Calculations with PBE0@PBE, carried out in GPAW 26.7.0, give the electron affinity, ionisation energy and band gap of the 7 sheets that contain bromine listed below. All calculations start from structures relaxed earlier with PBE+D3(BJ).

```
crystal             form  electron affinity (eV)  ionisation energy (eV)  band gap (eV)
LiBiBr2Cl2      5 layers                    3.58                    7.74            4.2
Sn2BrN      single layer                    4.40                    5.85            1.5
GaSBr           2 layers                    4.36                    7.35            3.0
AuBr            2 layers                    2.93                    6.23            3.3
Mg2SnBr6    single layer                    2.83                    7.19            4.4
AgSbBr4         2 layers                    4.05                    7.45            3.4
BiSbBr6         2 layers                    3.69                    7.60            3.9
```

A tendency can be seen for the band gap to be smaller in crystals whose electron affinity is larger. BiSbBr6 and AuBr run against this tendency: the electron affinity of BiSbBr6 is larger (3.69 eV against 2.93 eV), yet its band gap is larger (3.9 eV against 3.3 eV). The electron affinity spans from 2.83 eV for Mg2SnBr6 up to 4.40 eV for Sn2BrN. For Sn2BrN, the electron affinity is 4.40 eV and the band gap is 1.5 eV. For GaSBr, the electron affinity is nearly the same at 4.36 eV, while the band gap is clearly different at 3.0 eV.